Density, mean nearest-neighbour distance and band gap for a set of crystals that contain oxygen

This file holds density, mean nearest-neighbour distance and band gap for 16 crystals that contain oxygen. The values come from r2SCAN calculations run in the unnamed code.

```
crystal     structure  density (g/cm³)  mean nearest-neighbour distance (Å)  band gap (eV)
Hf3O             R-3c            13.36                                 2.24            0.0
IrRuO4           Cmmm             9.42                                 1.95            0.0
La3SnO          Pm-3m             7.07                                 2.74            0.0
Sr3Cu2PbO6         Cm             6.56                                 2.13            0.0
Zr2Ge2SO         P4mm             6.43                                 2.53            0.0
Sr3Ru2O7       I4/mmm             6.08                                 2.12            0.0
MgHfO3           P4mm             6.08                                 2.01            2.7
TiNi4SnO8       F-43m             5.88                                 1.94            1.5
CaCo2O4          Cmcm             5.58                                 1.96            0.8
SrNiO3       P6_3/mmc             5.44                                 2.03            1.7
Y2Ge2O7          C2/m             4.66                                 1.84            4.8
VAlO4            Cmmm             4.25                                 1.86            0.5
Mg2ZnO3      P6_3/mmc             4.04                                 2.01            2.8
Mg2ZrO4         I-42d             3.57                                 1.97            4.4
TiSiO4         P4_122             1.91                                 1.67            4.1
TiSiO4           Pmma             1.91                                 1.67            3.8
```

The 3 crystals that contain magnesium have a mean band gap of 3.3 eV. The others have a mean of 1.3 eV. Crystals with a larger band gap mostly have a lower density. There are exceptions. The trend does not hold for MgHfO3 and VAlO4. Band gap: 2.7 eV for MgHfO3, 0.5 eV for VAlO4. Density: 6.08 g/cm³ for MgHfO3, 4.25 g/cm³ for VAlO4. So MgHfO3 has the larger band gap, but its density is higher.